# Fermi velocity and density of states near the Fermi level in crystals of two elements

The Fermi velocity and density of states near the Fermi level of 9 crystals of two elements were calculated with PW91+SOC, using FLEUR MaX-R8.1, and are collected in the table. The calculations used structures previously relaxed with PBEsol.

```
crystal,mean Fermi velocity (×10⁵ m/s),DOS within 0.2 eV of the Fermi level (states/eV per atom)
ZrIn (P4/nmm),3.1,1.25
AgMo (Pmma),3.8,0.81
ZrCu (P4/nmm),4.9,0.59
ZrAg (P4/nmm),5.0,0.56
ZrS (P4/nmm),5.4,0.62
LaS (rock salt),7.0,0.56
HfRu (CsCl type),7.1,0.24
ScS (rock salt),7.4,0.51
YS (rock salt),8.9,0.43
```

The data show a tendency for the density of states near the Fermi level to be lower in crystals whose Fermi velocity is higher. Comparing ZrS with ZrCu gives a counterexample. The Fermi velocity of ZrS (5.4 ×10⁵ m/s) exceeds that of ZrCu (4.9 ×10⁵ m/s), while the density of states near the Fermi level of ZrS (0.62 states/eV per atom) is higher than that of ZrCu (0.59 states/eV per atom).